### Results for densities of states near the Fermi level of crystals that contain nickel

In the table that follows, 13 crystals that contain nickel are listed together with their densities of states near the Fermi level, as calculated with rVV10 in VASP. All calculations were performed on structures that had been relaxed with PBE beforehand. It should be borne in mind that the mean atomic mass is determined by the chemical formula alone and was not calculated.

\begin{tabular}{lrrr}
\hline
crystal & structure & DOS within 0.2 eV of the Fermi level (states/eV per atom) & mean atomic mass (u) \\
\hline
Hf2NiRu & Heusler & 0.8 & 129.19 \\
CoNiSn2 & Pmm2 & 0.6 & 88.76 \\
In2NiCu2Ag & P-6m2 & 0.3 & 87.22 \\
NiPtSi2 & Pmc2\_1 & 0.2 & 77.49 \\
Co3Ni2Pd2 & R3m & 1.3 & 72.43 \\
Ni3PtSi2Ge2 & P4mm & 0.3 & 71.57 \\
SrNi2As2 & I4/mmm & 0.6 & 70.97 \\
NiAs & NiAs type & 0.6 & 66.81 \\
Fe4Co3Ni & I4/mmm & 1.1 & 57.36 \\
FeNi & P4/mmm & 0.7 & 57.27 \\
NiSi & Pnma & 0.3 & 43.39 \\
Sr2Ni2O5 & P4/mmm & 0.9 & 41.40 \\
CoNi2Si6 & P-3m1 & 0.2 & 38.31 \\
\hline
\end{tabular}

Although Co3Ni2Pd2 and Ni3PtSi2Ge2 hardly differ in the mean atomic mass, at 72.43 u and 71.57 u, a clear difference is seen in the density of states near the Fermi level, at 1.3 states/eV per atom and 0.3 states/eV per atom. No clear relation between the mean atomic mass and the density of states near the Fermi level can be discerned in this table.